# A comparison of mean nearest-neighbour distance and density in crystals that contain palladium

For this report, 9 crystals that contain palladium were studied. Their mean nearest-neighbour distance and density, as calculated with MACE-MPA-0 in MACE, are shown in the table. The mean atomic mass does not come from the calculations, since it is fixed by the chemical formula.

```
crystal,structure,mean nearest-neighbour distance (Å),mean atomic mass (u),density (g/cm³)
PdPt3Bi7Sb,R3,2.7875,189.7,12.0
AuPd3Sn4,C2/m,2.7652,123.9,9.6
NbPd7,I4/mmm,2.7715,104.7,11.2
CuPd2Sn,Pmm2,2.7481,98.8,10.3
Pd3PtS4,Fmmm,2.3487,80.3,6.9
CoPd3SiGe3,Pm,2.4278,78.0,8.5
KPd2O3,R-3m,2.1677,50.0,4.8
Ni3PdSi4,R3,2.3716,49.4,6.9
Co4NiPdGe2O8,C2/m,1.9659,42.1,6.4
```

When the crystals are compared, those with a larger mean nearest-neighbour distance usually also show a higher density, though there may be exceptions. An exception is AuPd3Sn4: its mean nearest-neighbour distance is larger than that of CuPd2Sn (2.7652 Å against 2.7481 Å), yet its density is lower (9.6 g/cm³ against 10.3 g/cm³). The largest mean nearest-neighbour distance is found for PdPt3Bi7Sb and the smallest for Co4NiPdGe2O8, with values of 2.7875 Å and 1.9659 Å.